### Table of median optical transition energy and extinction coefficient at 193 nm for crystals of four elements

The median optical transition energy and extinction coefficient at 193 nm were calculated for 12 crystals of four elements. The method is r2SCAN (shifted to the PBE0 gap). The program is VASP 6.6.1. The column for mean atomic mass follows directly from each formula.

| crystal | structure | median optical transition energy (eV) | extinction coefficient at 193 nm | mean atomic mass (u) |
|---|---|---|---|---|
| YScC3N6 | Cm | 8.705 | 0.99 | 23 |
| LaScAl2O6 | P-3m1 | 11.884 | 0.21 | 33 |
| CuSiPS | R3m | 6.279 | 2.32 | 39 |
| GaInCu2S4 | I-42m | 7.154 | 1.39 | 55 |
| ScInAg2S4 | P2/m | 6.719 | 1.74 | 63 |
| ScAg2SbS4 | P2/m | 4.921 | 2.59 | 64 |
| GaInAg2S4 | I-42m | 7.461 | 1.42 | 66 |
| MgSn2SeS2 | I4/mmm | 4.367 | 1.94 | 67 |
| CdCu2SiSe4 | I-42m | 6.405 | 1.44 | 73 |
| CuSiBiS | R3m | 4.579 | 2.03 | 83 |
| MgAg2SnSe4 | I-4 | 6.312 | 1.34 | 84 |
| MgPb2SeS2 | I4/mmm | 4.901 | 1.97 | 97 |

Crystals with a higher extinction coefficient at 193 nm mostly have a lower median optical transition energy. Compare CuSiPS and MgSn2SeS2. CuSiPS has a higher extinction coefficient at 193 nm, 2.32 against 1.94. Yet its median optical transition energy is higher, 6.279 eV against 4.367 eV.